Table of films with (100) faces that contain germanium with their work function, density of states near the Fermi level and mean nearest-neighbour distance

Calculations with PBE, run in GPAW 26.7.0, provide the work function, density of states near the Fermi level and mean nearest-neighbour distance of the 13 films with (100) faces that contain germanium in the table below.

| crystal | crystal structure | film | work function (eV) | DOS within 0.2 eV of the Fermi level (states/eV per atom) | mean nearest-neighbour distance (Å) |
|---|---|---|---|---|---|
| LiBe2GePb(100) | P4/nmm | 7.9 Å | 3.70 | 0.2 | 2.397 |
| NaAlGe(100) | P4/nmm | 6.3 Å | 3.67 | 0.3 | 2.764 |
| Ni2SiGe(100) | P2_1 | 14.0 Å | 4.57 | 0.4 | 2.358 |
| NiGe(100) | Pnma | 10.8 Å | 4.63 | 0.5 | 2.373 |
| Rh2SiGe(100) | Pmn2_1 | 6.4 Å | 4.60 | 0.5 | 2.379 |
| GeAs(100) | I4mm | 5.6 Å | 4.77 | 0.5 | 2.497 |
| MoSiGe(100) | Cmmm | 9.3 Å | 4.25 | 0.6 | 2.575 |
| Si2Ge3Pb(100) | I-4m2 | 4.1 Å | 4.28 | 0.6 | 2.552 |
| Re2SiGe(100) | P2_1 | 14.6 Å | 4.50 | 0.7 | 2.472 |
| Co3PdGe4(100) | C2/m | 17.3 Å | 4.57 | 0.7 | 2.411 |
| TiVSi3Ge(100) | C2 | 6.3 Å | 4.28 | 0.7 | 2.522 |
| WMoSi2Ge2(100) | C2/m | 4.0 Å | 4.46 | 1.0 | 2.546 |
| Hf3Ge2(100) | P4/mbm | 7.2 Å | 3.89 | 1.1 | 2.720 |

In most cases, a crystal with a larger work function shows a smaller mean nearest-neighbour distance. WMoSi2Ge2(100) runs against this tendency: its work function is larger than that of LiBe2GePb(100) (4.46 eV against 3.70 eV), yet its mean nearest-neighbour distance is larger (2.546 Å against 2.397 Å).

GeAs(100) and Ni2SiGe(100) also break the tendency: GeAs(100) has the larger work function, 4.77 eV against 4.57 eV, but its mean nearest-neighbour distance of 2.497 Å is larger than the 2.358 Å of Ni2SiGe(100). The smallest mean nearest-neighbour distance belongs to Ni2SiGe(100) (2.358 Å), the largest mean nearest-neighbour distance to NaAlGe(100) (2.764 Å).